## Formation energy and mean nearest-neighbour distance across crystals of space group Pmmm

This table lists 14 crystals of space group Pmmm. For each one it gives the formation energy and mean nearest-neighbour distance. All values were calculated with PET-OMAD-S in UPET.

| crystal | formation energy (eV/atom) | mean nearest-neighbour distance (Å) |
|---|---|---|
| Cu3SeC | 0.5122 | 2.0603 |
| W2SiGeTe8 | 0.2819 | 2.6872 |
| RhIr | -0.0131 | 2.6810 |
| TiTaGe2 | -0.2869 | 2.7611 |
| Ta3Si5 | -0.3162 | 2.5567 |
| Zr2TaVSi4 | -0.4333 | 2.5810 |
| ZrTi2VGe4 | -0.4538 | 2.5944 |
| Zr2HfMoSi4 | -0.4683 | 2.6342 |
| Hf2TiTaSi4 | -0.4804 | 2.6044 |
| ZrTi2TaSi4 | -0.5242 | 2.6122 |
| Zr2HfNbSi4 | -0.5523 | 2.6693 |
| HfTi7Si8 | -0.6014 | 2.6189 |
| Mg2Sn2TeSe2S | -0.7288 | 2.8254 |
| Ta2CN | -0.9119 | 2.1772 |

Which crystal has the largest mean nearest-neighbour distance? That's Mg2Sn2TeSe2S, at 2.8254 Å. The smallest belongs to Cu3SeC, at 2.0603 Å. In this set of crystals, the mean nearest-neighbour distance and the formation energy don't show a clear connection. Compare W2SiGeTe8 and Zr2HfNbSi4. The mean nearest-neighbour distance is almost the same, 2.6872 Å and 2.6693 Å. The formation energy isn't: 0.2819 eV/atom against -0.5523 eV/atom.